For 7 point defects in crystals that contain ruthenium, change in volume per atom and density of states near the Fermi level were computed at the PBEsol level with VASP 6.6.1, as listed below.

```
crystal     crystal structure                      defect  change in volume (%)  DOS within 0.4 eV of the Fermi level (states/eV per atom)
PtRu2                     R32                      25% Ni                −2.496                                                      1.103
Fe2PtRu                P4/mmm  Mn-doped, cell of 32 atoms                −0.386                                                      1.050
TaCo2Ru                P4/mmm  Ni-doped, cell of 32 atoms                −0.796                                                      1.043
Ir3RuO8                  Cmmm                     6.25% F                 1.072                                                      0.468
Al2NiRu                P4/mmm                    12.5% Fe                −0.173                                                      0.464
Al4CoNiRu2               Cmmm                      25% Ir                 0.199                                                      0.437
ZrRu                CsCl type  Pd-doped, cell of 32 atoms                 0.408                                                      0.429
```

The change in volume per atom and the density of states near the Fermi level tend to move in opposite directions across the table. Compare Ir3RuO8 with 6.25% F with Al4CoNiRu2 with 25% Ir: change in volume per atom 1.072 % and 0.199 %, density of states near the Fermi level 0.468 states/eV per atom and 0.437 states/eV per atom. Here the larger change in volume per atom comes with the higher density of states near the Fermi level. PtRu2 with 25% Ni has the highest density of states near the Fermi level in the table, 1.103 states/eV per atom, and Pd-doped ZrRu the lowest, 0.429 states/eV per atom.